Computed ionisation energy and mean nearest-neighbour distance of selected films that contain phosphorus

Listed below are the calculated ionisation energy and mean nearest-neighbour distance of 6 films that contain phosphorus. The calculations were done with PBE in VASP 6.6.1.

| crystal | crystal structure | film | ionisation energy (eV) | mean nearest-neighbour distance (Å) |
|---|---|---|---|---|
| Al3AsP2(100) | Pmn2_1 | 5.9 Å | 5.48 | 2.37 |
| Al3GaAs3P(11-20) | R3m | 10.0 Å | 5.29 | 2.42 |
| AlIn2P3(11-20) | P3m1 | 6.2 Å | 5.43 | 2.45 |
| InP(110) | – | 13 Å, P at the surface | 5.18 | 2.56 |
| GaInP2(11-20) | R3m | 8.1 Å | 5.31 | 2.41 |
| Mg2PBr(11-20) | R3m | 8.5 Å | 5.22 | 2.48 |

Of all entries, InP(110) shows the largest mean nearest-neighbour distance, at 2.56 Å, while Al3AsP2(100) shows the smallest mean nearest-neighbour distance, at 2.37 Å. Looking down the table, one sees that the mean nearest-neighbour distance mostly runs opposite to the ionisation energy: crystals with a higher ionisation energy usually have a smaller mean nearest-neighbour distance. AlIn2P3(11-20) is an exception to this trend: its ionisation energy is higher than that of Al3GaAs3P(11-20) (5.43 eV against 5.29 eV), yet its mean nearest-neighbour distance is larger (2.45 Å against 2.42 Å).